# On the gap between filled and empty levels, change in volume per atom and distance to the site's neighbours of point defects in crystals that contain nitrogen

Here I collect 7 point defects in crystals that contain nitrogen together with their gap between filled and empty levels, change in volume per atom and distance to the site's neighbours. All values come from my own SG4 calculations in VASP.

| crystal | crystal structure | defect | gap between filled and empty levels (eV) | change in volume (%) | mean distance to neighbours (Å) |
|---|---|---|---|---|---|
| Y2CN2O2 | P6_3/mmc | Si-doped, cell of 42 atoms | 2.0 | 1.75 | 1.5808 |
| BN | wurtzite | As-doped, cell of 72 atoms | 3.7 | 3.18 | 1.8315 |
| AlGa7N8 | P3m1 | 4.17% C | 0.0 | 0.43 | 1.9504 |
| Hf2CN4 | P-3m1 | Sn-doped, cell of 28 atoms | 1.6 | 0.83 | 2.0885 |
| InN | wurtzite | Bi-doped, cell of 36 atoms | 0.2 | 1.51 | 2.2960 |
| AlN | wurtzite | Cl-doped, cell of 72 atoms | 0.0 | 2.37 | 2.3821 |
| LuYN2 | P-3m1 | 16.7% S | 0.0 | 6.45 | 2.7208 |

On the whole, crystals with a larger distance to the site's neighbours have a smaller gap between filled and empty levels, though the rule is not strict. Compare Bi-doped InN and AlGa7N8 with 4.17% C. The distance to the site's neighbours is 2.2960 Å for Bi-doped InN and 1.9504 Å for AlGa7N8 with 4.17% C, the gap between filled and empty levels 0.2 eV and 0.0 eV. Here the crystal with the larger distance to the site's neighbours has the larger gap between filled and empty levels, contrary to the trend.